# Computed formation energy and volume per atom for crystals of space group P3m1

For 7 crystals of space group P3m1, the formation energy and volume per atom given below were obtained from PBE+D3(BJ) calculations carried out in GPAW 26.7.0. The mean atomic mass is included for reference. It is derived from the formula rather than from the calculations.

```json
[
  {"crystal": "Pt4Te3Se2S3", "formation energy (eV/atom)": -0.0016, "mean atomic mass (u)": 118.1, "volume per atom (Å³)": 20.620},
  {"crystal": "Sn4Se7S", "formation energy (eV/atom)": -0.1916, "mean atomic mass (u)": 88.3, "volume per atom (Å³)": 23.852},
  {"crystal": "WMo3TeSe7", "formation energy (eV/atom)": -0.5927, "mean atomic mass (u)": 96.0, "volume per atom (Å³)": 20.213},
  {"crystal": "TiPI", "formation energy (eV/atom)": -0.7387, "mean atomic mass (u)": 68.6, "volume per atom (Å³)": 22.950},
  {"crystal": "MgSiN2", "formation energy (eV/atom)": -0.8975, "mean atomic mass (u)": 20.1, "volume per atom (Å³)": 10.838},
  {"crystal": "Nb2W2SeS7", "formation energy (eV/atom)": -1.0111, "mean atomic mass (u)": 71.4, "volume per atom (Å³)": 18.278},
  {"crystal": "TiTaSnS6", "formation energy (eV/atom)": -1.0135, "mean atomic mass (u)": 60.0, "volume per atom (Å³)": 19.690}
]
```

Volume per atom and formation energy are positively correlated in this set: crystals whose volume per atom is larger mostly have a higher formation energy. One exception concerns TiTaSnS6 and MgSiN2. The volume per atom is larger for TiTaSnS6 (19.690 Å³) than for MgSiN2 (10.838 Å³), whereas the formation energy is lower for TiTaSnS6 (-1.0135 eV/atom) than for MgSiN2 (-0.8975 eV/atom). Calculations of this kind do not show whether all of these crystals can be made, and some of them exist only on paper.